For this exercise we take 10 oxygen-doped crystals that contain nitrogen and tabulate their change in volume per atom and maximum gap near the Fermi level. Every value was calculated with PBE, using the unnamed code.

| crystal | crystal structure | defect | change in volume (%) | max. gap near the Fermi level (eV) |
|---|---|---|---|---|
| BaCa3Zn2N4 | Amm2 | O-doped, cell of 30 atoms | 0.01 | 0.2 |
| ScN | P6_3/mmc | O-doped, cell of 32 atoms | -0.28 | 0.6 |
| YSc4InN6 | C2 | O-doped, cell of 36 atoms | -0.18 | 0.8 |
| Sc5In2N7 | C2/m | O-doped, cell of 28 atoms | -0.17 | 1.1 |
| Sc2GaInN4 | P3m1 | O-doped, cell of 32 atoms | 0.66 | 1.2 |
| Sc4In3N7 | C2/m | O-doped, cell of 28 atoms | 0.13 | 1.5 |
| Si3Ge3N8 | Cc | O-doped, cell of 28 atoms | 1.60 | 2.2 |
| MgZnSi2N4 | P2_1 | O-doped, cell of 32 atoms | 1.70 | 2.9 |
| Si5GeN8 | Pm | O-doped, cell of 42 atoms | 0.88 | 3.3 |
| AlN | wurtzite | O-doped, cell of 48 atoms | 0.86 | 3.7 |

Crystals with a larger change in volume per atom tend, on the whole, to have a larger maximum gap near the Fermi level as well. Compare O-doped BaCa3Zn2N4 with O-doped YSc4InN6: O-doped BaCa3Zn2N4 has the larger change in volume per atom, 0.01 % as against -0.18 %, and yet its maximum gap near the Fermi level (0.2 eV) is smaller than that of O-doped YSc4InN6 (0.8 eV).